## Survey of density, minimum direct gap and mean nearest-neighbour distance in crystals of three elements

Each row gives the calculated density, minimum direct gap and mean nearest-neighbour distance for one of 7 crystals of three elements. The calculations used PBE, run in ABINIT 10.8.3.

```
crystal   structure  density (g/cm³)  minimum direct gap (eV)  mean nearest-neighbour distance (Å)
Si3Ge2C5       P3m1             4.30                    3.234                                1.919
InCuO2         R-3m             6.14                    0.590                                1.939
LaAlO3         P3m1             5.15                    2.512                                2.039
RbAlO2        Fd-3m             3.57                    3.365                                2.163
Li2BrCl        R-3m             2.82                    5.005                                2.648
Li2MgI4       P-42m             3.42                    3.636                                2.776
Rb5ICl4      P4/mmm             2.90                    3.848                                3.399
```

The density ranges from 2.82 g/cm³ for Li2BrCl to 6.14 g/cm³ for InCuO2. The ranking by minimum direct gap is the exact inverse of the ranking by density, for every crystal in the table. Crystals that contain oxygen, 3 in number, show a mean density of 4.95 g/cm³, while the others show 3.36 g/cm³.